Calculated values of lattice parameter a, transverse speed of sound and elastic constant C11 are given for 9 crystals with the half-Heusler structure. The calculations used MACE-MPA-0 in MACE 0.3.16.

```
crystal   a (Å)  transverse speed of sound (km/s)  C11 (GPa)
TaNiSi   5.6349                               2.9     340.56
VCoSi    5.4710                               3.6     286.46
NbNiSi   5.6549                               3.3     269.13
HfCoBi   6.1999                               2.3     246.35
VNiSi    5.4806                               3.3     228.79
YNiBi    6.5028                               2.4     175.72
ScAuSn   6.5324                               2.0     121.34
LiInSi   6.2541                               2.6      84.27
ZnGaAu   6.1383                               0.9      73.74
```

Of all the entries, VCoSi has the highest transverse speed of sound, at 3.6 km/s. The lowest transverse speed of sound, 0.9 km/s, is found for ZnGaAu. As a tendency, a larger lattice parameter a goes with a lower transverse speed of sound. For YNiBi and ZnGaAu the order is different: YNiBi has the larger lattice parameter a (6.5028 Å versus 6.1383 Å), while its transverse speed of sound (2.4 km/s) is higher than that of ZnGaAu (0.9 km/s). Crystals that contain silicon (5 in the table) average 3.1 km/s in transverse speed of sound, and the rest 1.9 km/s.